Below are the ionisation energy and band gap of 12 films that contain phosphorus, obtained from r2SCAN calculations in VASP. All structures were first relaxed with PBEsol and then used for these calculations.

```
crystal          crystal structure                    film  ionisation energy (eV)  band gap (eV)
CaLiP(10-10)                 P-62m                   6.0 Å                    3.12          1.015
Al5As4P(100)                   I-4                  17.8 Å                    4.94          0.506
Ga2In3AsP4(010)               Imm2                   6.1 Å                    5.12          0.300
In2SbP(11-20)                 P3m1                   6.6 Å                    5.22          0.892
InP(110)               zinc blende                   6.2 Å                    5.39          0.814
AlInAsP(11-20)                 R3m                  10.2 Å                    5.46          1.178
Al2PN(11-20)                   R3m                   6.9 Å                    5.46          1.796
AlGa3As2P2(010)                 Cm                   5.9 Å                    5.49          0.525
Al3As2P(100)                 I-4m2                   7.9 Å                    5.74          1.464
Al6SbAsP4(100)                   –  8 Å, Sb at the surface                    5.77          1.484
Cd2PI(11-20)                   R3m                   4.3 Å                    5.84          2.604
NiP2O6(11-20)                P-31m                   6.7 Å                    7.76          2.336
```

- Crystals with a larger band gap tend to have a higher ionisation energy as well.
- One departure from this trend concerns CaLiP(10-10) and AlGa3As2P2(010). Although the band gap of CaLiP(10-10) is larger (1.015 eV versus 0.525 eV), its ionisation energy is lower (3.12 eV versus 5.49 eV).
- The same irregularity appears for Al2PN(11-20) relative to Al3As2P(100): a larger band gap of 1.796 eV, compared with 1.464 eV, goes with a lower ionisation energy of 5.46 eV, compared with 5.74 eV.
- No crystal in the table exceeds Cd2PI(11-20) in band gap, at 2.604 eV, and none falls below Ga2In3AsP4(010), at 0.300 eV.
- A mean band gap of 0.796 eV is found for the 4 crystals that contain indium, compared with 1.466 eV for all others.